Calculated surface energy and mean nearest-neighbour distance for films that contain zinc

Below are 10 films that contain zinc. For each, the surface energy and mean nearest-neighbour distance are given. The values come from PET-OMat-S calculations in UPET.

| crystal | crystal structure | film | surface energy (J/m²) | mean nearest-neighbour distance (Å) |
|---|---|---|---|---|
| Mg3ZnO4(11-20) | R-3m | 6.0 Å | 1.861 | 2.013 |
| ZnO(001) | rock salt | 12.8 Å | 0.564 | 2.157 |
| ZnBeSe2(11-20) | P3m1 | 5.8 Å | 0.286 | 2.252 |
| CdZnS2(10-10) | P6_3mc | 3.5 Å | 0.242 | 2.322 |
| Zn3Cd2S5(11-20) | R3m | 6.0 Å | 0.350 | 2.363 |
| ZnNiSn2(10-10) | P-3m1 | 7.2 Å | 0.721 | 2.548 |
| GdZnSi(11-20) | P-6m2 | 10.2 Å | 1.316 | 2.611 |
| Sr2ZnPdSi6(010) | Cm | 4.4 Å | 0.651 | 2.611 |
| ZnCdPt2(110) | P4/mmm | 6.1 Å | 1.206 | 2.676 |
| ZnIn2(101) | I4/mcm | 4.4 Å | 0.455 | 2.847 |

The mean nearest-neighbour distance is largest for ZnIn2(101), 2.847 Å, and smallest for Mg3ZnO4(11-20), 2.013 Å. Sorting by mean nearest-neighbour distance gives no clear order in the surface energy.